# Numerical results for films that contain silver: density of states near the Fermi level and work function

This table contains 7 films that contain silver. For each, the density of states near the Fermi level and work function were calculated with PBE+D3(BJ) in CP2K. Structural relaxation was done in advance, with PBE.

| crystal | crystal structure | film | DOS within 0.2 eV of the Fermi level (states/eV per atom) | work function (eV) |
|---|---|---|---|---|
| InAg3(111) | Cu3Au type | 9.8 Å | 0.419 | 4.312 |
| Ag3Au(111) | – | 7 Å, Ag at the surface | 0.484 | 4.762 |
| Ag3Sn(100) | Pmmn | 7.3 Å | 0.315 | 4.408 |
| SrAg2(110) | Imma | 4.1 Å | 0.346 | 2.983 |
| Cd2AgAu(111) | – | 7 Å, Cd at the surface | 0.322 | 4.101 |
| In4CuAg(100) | I422 | 6.9 Å | 0.436 | 3.974 |
| Mg2AgAu(111) | – | 7 Å, Mg at the surface | 0.365 | 4.268 |

The density of states near the Fermi level and the work function appear unrelated in these data. Of all entries, Ag3Au(111) has the highest density of states near the Fermi level (0.484 states/eV per atom) and Ag3Sn(100) the lowest density of states near the Fermi level (0.315 states/eV per atom).